I have now computed defect formation energy and maximum gap near the Fermi level for 14 oxygen interstitials with PBEsol, running VASP 6.6.1, and the results are collected in the following table.

| crystal | crystal structure | defect | defect formation energy (eV) | max. gap near the Fermi level (eV) |
|---|---|---|---|---|
| Si5Ge | Cm | O interstitial, cell of 37 atoms | −3.2 | 0.32 |
| Al2SbAs | R3m | O interstitial, cell of 29 atoms | −2.1 | 0.57 |
| Zr3Si3N8 | R3 | O interstitial, cell of 29 atoms | −1.7 | 2.55 |
| ZrTiMn2O6 | R3 | O interstitial, cell of 41 atoms | −0.4 | 0.30 |
| AlBN2 | P3m1 | O interstitial, −1.6% biaxial strain in the (0001) plane, cell of 37 atoms | −0.1 | 3.96 |
| Ca6HfO8 | Fm-3m | O interstitial, cell of 31 atoms | 0.8 | 3.52 |
| Ge2N2O | Cmc2_1 | O interstitial, cell of 31 atoms | 0.8 | 2.16 |
| CsAuCl3 | I4/mmm | O interstitial, cell of 31 atoms | 1.0 | 1.04 |
| Ga2InN3 | P-3m1 | O interstitial, cell of 25 atoms | 1.0 | 0.66 |
| MgZn2O3 | Cmc2_1 | O interstitial, cell of 25 atoms | 1.5 | 1.56 |
| AlInO3 | R32 | O interstitial, cell of 41 atoms | 1.7 | 2.31 |
| AlGa3O6 | Cm | O interstitial, cell of 31 atoms | 2.1 | 2.36 |
| K2GeF6 | P-3m1 | O interstitial, cell of 28 atoms | 2.5 | 3.61 |
| K2TaNbO6 | P4/mmm | O interstitial, cell of 31 atoms | 4.6 | 0.33 |

Of the crystals in the table, the O interstitial in AlBN2 has the largest maximum gap near the Fermi level (3.96 eV) and the O interstitial in ZrTiMn2O6 the smallest maximum gap near the Fermi level (0.30 eV). I looked for a trend between maximum gap near the Fermi level and defect formation energy but found none that is clear in these data.